### Band gap, electron affinity and ionisation energy for a set of films with (11-20) faces

Shown below are 16 films with (11-20) faces with their band gap, electron affinity and ionisation energy. All values were calculated with PBE+D4 using VASP. All structures used here had previously been relaxed with PBEsol.

```json
[
  {"crystal": "MgCdSeS(11-20)", "crystal structure": "R3m", "film": "4.2 Å", "band gap (eV)": 2.64, "electron affinity (eV)": 3.567, "ionisation energy (eV)": 6.2},
  {"crystal": "ZnS(11-20)", "crystal structure": "wurtzite", "film": "5.7 Å", "band gap (eV)": 2.86, "electron affinity (eV)": 3.329, "ionisation energy (eV)": 6.2},
  {"crystal": "Cd2SeS(11-20)", "crystal structure": "R3m", "film": "8.4 Å", "band gap (eV)": 1.59, "electron affinity (eV)": 4.232, "ionisation energy (eV)": 5.8},
  {"crystal": "KNaI2(11-20)", "crystal structure": "R-3m", "film": "9.4 Å", "band gap (eV)": 3.45, "electron affinity (eV)": 2.073, "ionisation energy (eV)": 5.5},
  {"crystal": "MgCdTe2(11-20)", "crystal structure": "R3m", "film": "6.9 Å", "band gap (eV)": 1.94, "electron affinity (eV)": 3.488, "ionisation energy (eV)": 5.4},
  {"crystal": "GaInAsP(11-20)", "crystal structure": "P3m1", "film": "6.1 Å", "band gap (eV)": 0.80, "electron affinity (eV)": 4.472, "ionisation energy (eV)": 5.3},
  {"crystal": "GaAlAs2(11-20)", "crystal structure": "P3m1", "film": "10.0 Å", "band gap (eV)": 1.30, "electron affinity (eV)": 3.957, "ionisation energy (eV)": 5.3},
  {"crystal": "InN(11-20)", "crystal structure": "wurtzite", "film": "5.3 Å", "band gap (eV)": 0.43, "electron affinity (eV)": 4.777, "ionisation energy (eV)": 5.2},
  {"crystal": "GaAs(11-20)", "crystal structure": "wurtzite", "film": "10.0 Å", "band gap (eV)": 1.22, "electron affinity (eV)": 3.849, "ionisation energy (eV)": 5.1},
  {"crystal": "LiInAsCl(11-20)", "crystal structure": "R3m", "film": "6.3 Å", "band gap (eV)": 1.08, "electron affinity (eV)": 3.933, "ionisation energy (eV)": 5.0},
  {"crystal": "In2AsP(11-20)", "crystal structure": "R3m", "film": "6.3 Å", "band gap (eV)": 0.48, "electron affinity (eV)": 4.528, "ionisation energy (eV)": 5.0},
  {"crystal": "AlBBiAs(11-20)", "crystal structure": "R3m", "film": "7.9 Å", "band gap (eV)": 0.45, "electron affinity (eV)": 4.171, "ionisation energy (eV)": 4.6},
  {"crystal": "CaAl2Si2(11-20)", "crystal structure": "P-3m1", "film": "4.1 Å", "band gap (eV)": 0.72, "electron affinity (eV)": 3.660, "ionisation energy (eV)": 4.4},
  {"crystal": "SrAl2Si2(11-20)", "crystal structure": "P-3m1", "film": "4.2 Å", "band gap (eV)": 0.70, "electron affinity (eV)": 3.370, "ionisation energy (eV)": 4.1},
  {"crystal": "Ca2BrN(11-20)", "crystal structure": "R-3m", "film": "3.7 Å", "band gap (eV)": 1.07, "electron affinity (eV)": 1.842, "ionisation energy (eV)": 2.9},
  {"crystal": "BaSrNF(11-20)", "crystal structure": "R3m", "film": "3.8 Å", "band gap (eV)": 0.48, "electron affinity (eV)": 1.495, "ionisation energy (eV)": 2.0}
]
```

Among these crystals, the band gap is largest for KNaI2(11-20) and smallest for InN(11-20), at 3.45 eV and 0.43 eV respectively. On the whole, the band gap and the ionisation energy rise together: where the band gap is larger, the ionisation energy is mostly higher too.

One counterexample is Ca2BrN(11-20), whose band gap of 1.07 eV is larger than that of InN(11-20) (0.43 eV), although its ionisation energy, 2.9 eV, is lower than the 5.2 eV of InN(11-20). With 1.08 eV and 1.07 eV, LiInAsCl(11-20) and Ca2BrN(11-20) are nearly matched in band gap. In ionisation energy, however, they differ clearly: 5.0 eV for LiInAsCl(11-20) and 2.9 eV for Ca2BrN(11-20). A mean band gap of 2.36 eV is found for the 3 crystals that contain sulfur, against 1.09 eV for all other entries.